**Crystals that contain tungsten: densities of states near the Fermi level**

We ran LDA calculations in GPAW 26.7.0 on 8 crystals that contain tungsten, and what you see in the table are the resulting densities of states near the Fermi level. Before these calculations, the crystal structures had already been relaxed with rev-vdW-DF2. Keep in mind that the mean atomic mass comes from the formula, not from the calculations.

| crystal | mean atomic mass (u) | DOS within 0.2 eV of the Fermi level (states/eV per atom) |
|---|---|---|
| TaWTeSe3 (P3m1) | 122 | 0.60 |
| W2SbP2 (P6_3/mmc) | 110 | 0.69 |
| RuWP2I2 (P-6m2) | 100 | 0.80 |
| WSn2Se6 (C2/m) | 99 | 0.53 |
| HfWSeS3 (P3m1) | 90 | 0.33 |
| NbWSe2S2 (P3m1) | 83 | 0.47 |
| WP2 (I4/mmm) | 82 | 0.58 |
| TiWSeS3 (P3m1) | 68 | 0.28 |

For density of states near the Fermi level, the two ends are RuWP2I2 at 0.80 states/eV per atom and TiWSeS3 at 0.28 states/eV per atom. Now compare mean atomic mass with density of states near the Fermi level: crystals with a higher mean atomic mass mostly have a higher density of states near the Fermi level too. Against the trend, TaWTeSe3 has a higher mean atomic mass than RuWP2I2, 122 u against 100 u, and a density of states near the Fermi level that is lower, 0.60 states/eV per atom against 0.80 states/eV per atom. Compare RuWP2I2 and WSn2Se6. Their mean atomic mass is nearly the same, 100 u and 99 u, but their density of states near the Fermi level differs clearly, 0.80 states/eV per atom against 0.53 states/eV per atom. The 3 crystals that contain sulfur have a mean density of states near the Fermi level of 0.36 states/eV per atom, and the rest have one of 0.64 states/eV per atom.